# Computed minimum direct gaps for crystals of space group P-43m that contain sulfur

In this section I turn to 8 crystals of space group P-43m that contain sulfur. Their minimum direct gaps, as listed below, come from calculations with r2SCAN that I carried out in VASP 6.6.1. Before these calculations, I relaxed the structures with a different method, PBE. The column of mean atomic masses stands apart from the others: its values follow from the composition alone.

| crystal | minimum direct gap (eV) | mean atomic mass (u) |
|---|---|---|
| Y4Sb2S3 | 0.2 | 77.26 |
| Cd4Se3S | 1.1 | 89.83 |
| NaLi4Ag3S4 | 1.5 | 41.88 |
| ZnCd3S4 | 1.7 | 66.36 |
| NaLi4Tl3S4 | 1.7 | 66.01 |
| Y3BePS4 | 2.0 | 48.33 |
| Rb3NaLi4S4 | 2.7 | 36.28 |
| K3NaLi4S4 | 3.2 | 24.69 |

No crystal in the table exceeds K3NaLi4S4 in minimum direct gap (3.2 eV), and none falls below Y4Sb2S3 (0.2 eV). A higher mean atomic mass goes, in most cases, with a smaller minimum direct gap. A counterexample: ZnCd3S4 (mean atomic mass 66.36 u, minimum direct gap 1.7 eV) and NaLi4Ag3S4 (mean atomic mass 41.88 u, minimum direct gap 1.5 eV). The mean atomic mass of ZnCd3S4 is higher, yet its minimum direct gap is larger. Among the crystals that contain sodium, of which there are 4, the minimum direct gap averages 2.3 eV, while among the rest it averages 1.2 eV.